The table below lists the band gap, ionisation energy and electron affinity of 11 films with (010) faces, all calculated with PW91 in SIESTA. The atomic positions and cell shapes used here were obtained earlier with PBE.

| crystal | crystal structure | film | band gap (eV) | ionisation energy (eV) | electron affinity (eV) |
|---|---|---|---|---|---|
| Ba6SiGeI4(010) | Fdd2 | 10.7 Å | 0.725 | 2.035 | 1.3 |
| Ti2N2O(010) | Cmc2_1 | 9.1 Å | 1.984 | 4.391 | 2.4 |
| Si3Ge4Sn2C(010) | Cm | 3.9 Å | 0.678 | 4.849 | 4.2 |
| Al3Ga2Sb3As2(010) | Cm | 4.3 Å | 1.563 | 5.094 | 3.5 |
| HfVO4(010) | Pc | 4.9 Å | 0.273 | 5.174 | 4.9 |
| CoP2(010) | P2_1/c | 5.5 Å | 0.370 | 5.203 | 4.8 |
| BaAu2PbO4(010) | C2/m | 3.8 Å | 0.582 | 5.238 | 4.7 |
| Ta2O5(010) | Pmmn | 6.6 Å | 1.767 | 5.383 | 3.6 |
| GeSe2(010) | Fdd2 | 16.1 Å | 1.029 | 5.684 | 4.7 |
| Sc2Se3(010) | Pnma | 7.6 Å | 1.558 | 6.136 | 4.6 |
| GeSnO4(010) | Cmmm | 10.0 Å | 0.746 | 7.116 | 6.4 |

If you sort by ionisation energy, you will see the electron affinity climb along with it for most of the crystals, though not for every one. An exception to watch for is Sc2Se3(010). Its ionisation energy of 6.136 eV is above the 5.174 eV of HfVO4(010), and still its electron affinity (4.6 eV) is smaller than that of HfVO4(010) (4.9 eV).

We see the same kind of break with Ta2O5(010) and CoP2(010) too. For ionisation energy, Ta2O5(010) has 5.383 eV and CoP2(010) has 5.203 eV, so the ionisation energy of Ta2O5(010) is higher. For electron affinity, however, Ta2O5(010) has 3.6 eV and CoP2(010) has 4.8 eV, which means the electron affinity of Ta2O5(010) is smaller. Of all the entries, GeSnO4(010) has the highest ionisation energy, at 7.116 eV, and Ba6SiGeI4(010) has the lowest, at 2.035 eV.